**Table of elastic constant C13 and elastic constant C11 for crystals of space group P3m1**

This table records the elastic constant C13 and elastic constant C11 calculated for 19 crystals of space group P3m1. UPET was used with PET-MAD-S 1.6 throughout.

| crystal | C13 (GPa) | C11 (GPa) |
|---|---|---|
| TaNbC2 | 181.30 | 405 |
| Sc5Al3N8 | 136.81 | 245 |
| Y3ScGa4In4N12 | 95.03 | 287 |
| AlGa2N3 | 80.68 | 388 |
| AuPd2SnSb | 77.07 | 140 |
| Ga3In3As2N4 | 74.65 | 145 |
| MgZrN2 | 68.03 | 318 |
| Si7SnC8 | 59.64 | 423 |
| BeHgS2 | 44.52 | 93 |
| Ga6SbAs3N2 | 43.34 | 114 |
| HgSnPbSe3 | 38.42 | 60 |
| Zn2Hg4Te3S3 | 35.70 | 66 |
| GaIn5SbP5 | 34.68 | 99 |
| AlGa3In2P6 | 33.53 | 132 |
| Ga2BSb2As | 31.00 | 124 |
| Al4Sb3As | 27.40 | 97 |
| ZnPbS2 | 21.28 | 74 |
| LiGaS2 | 20.02 | 84 |
| Cd2PI | 9.62 | 61 |

Crystals with a higher elastic constant C11 mostly had a higher elastic constant C13 as well. The tendency did not hold for Si7SnC8 and Sc5Al3N8. Si7SnC8 had an elastic constant C11 of 423 GPa and an elastic constant C13 of 59.64 GPa, while Sc5Al3N8 had 245 GPa and 136.81 GPa, so the higher elastic constant C11 came with the lower elastic constant C13. No crystal in the table had an elastic constant C13 above that of TaNbC2, which was 181.30 GPa, or below that of Cd2PI, which was 9.62 GPa.